Results for tellurium vacancies in crystals that contain tellurium: gap between filled and empty levels and outward shift of the neighbours

Below are calculated values of the gap between filled and empty levels and outward shift of the neighbours for 7 tellurium vacancies in crystals that contain tellurium. The method is rVV10, and the program is the unnamed code.

\begin{tabular}{lrrrr}
\hline
crystal & crystal structure & defect & gap between filled and empty levels (eV) & mean outward shift of neighbours (Å) \\
\hline
Ge2Sb2Te5 & P-3m1 & Te vacancy (next to 3 Ge and 3 Sb), cell of 35 atoms & 0.0 & -0.04 \\
Ge3SnTeSe3 & Pm & Te vacancy, cell of 31 atoms & 0.1 & -0.25 \\
GeSb2Te2Se2 & R3m & Te vacancy (next to 3 Sb), cell of 27 atoms & 0.2 & -0.18 \\
GeBi4Te7 & P-3m1 & Te vacancy (site 2 of 4), cell of 35 atoms & 0.2 & -0.14 \\
WMo3Te8 & Imm2 & Te vacancy (site 4 of 4), cell of 23 atoms & 0.2 & -0.12 \\
GeSb2Te2S2 & R3m & Te vacancy (3-fold site), cell of 27 atoms & 0.3 & -0.18 \\
WMoTe4 & C2/m & Te vacancy (site 1 of 4), cell of 23 atoms & 0.4 & -0.16 \\
\hline
\end{tabular}

Knowing the gap between filled and empty levels of a crystal here says little about its outward shift of the neighbours. The gap between filled and empty levels ranges from 0.0 eV for the Te vacancy in Ge2Sb2Te5 to 0.4 eV for the Te vacancy in WMoTe4.